Densities of states near the Fermi level in crystals that contain selenium

For 19 crystals that contain selenium I computed the densities of states near the Fermi level using LDA as implemented in GPAW 26.7.0. The values are collected below. I used structures relaxed with rev-vdW-DF2 as input for these calculations. Mean atomic masses follow from the formulas and are given here only for comparison.

| crystal | structure | mean atomic mass (u) | DOS within 0.2 eV of the Fermi level (states/eV per atom) |
|---|---|---|---|
| PtTeSe | P3m1 | 133.88 | 0.36 |
| HfTeSe | P-6m2 | 128.35 | 0.36 |
| WPbSe4 | P2/m | 117.82 | 0.36 |
| TaPt2Se6 | P-3m1 | 116.10 | 0.33 |
| Cd2Sn2Te3Se | Pmm2 | 115.50 | 0.23 |
| HfNbTe2Se2 | P2/m | 114.09 | 0.56 |
| SnPbSe3 | P3m1 | 112.56 | 0.25 |
| Pt3Se5S | P3m1 | 112.46 | 0.23 |
| TaSnSe4 | P2/m | 102.59 | 0.45 |
| Cd4TeSe3 | P4/mmm | 101.77 | 0.34 |
| ReMoSe4 | P-6m2 | 99.67 | 0.62 |
| WSn2Se6 | C2/m | 99.45 | 0.53 |
| Pt2AsPSe6 | Cm | 96.99 | 0.56 |
| PdReSe2S2 | P3m1 | 85.78 | 0.67 |
| TiSn2Se6 | C2/m | 84.35 | 0.34 |
| WSnSeS3 | P3m1 | 79.62 | 0.22 |
| NbFeSe4 | P2/m | 77.44 | 0.54 |
| Ba2Ge2Se3S3 | C2/m | 75.30 | 0.20 |
| Cu2SeCl2 | Pmmm | 55.39 | 0.77 |

Cu2SeCl2 has the highest density of states near the Fermi level in the table, 0.77 states/eV per atom, and Ba2Ge2Se3S3 the lowest, 0.20 states/eV per atom. Knowing the density of states near the Fermi level of a crystal in this table tells me little about its mean atomic mass.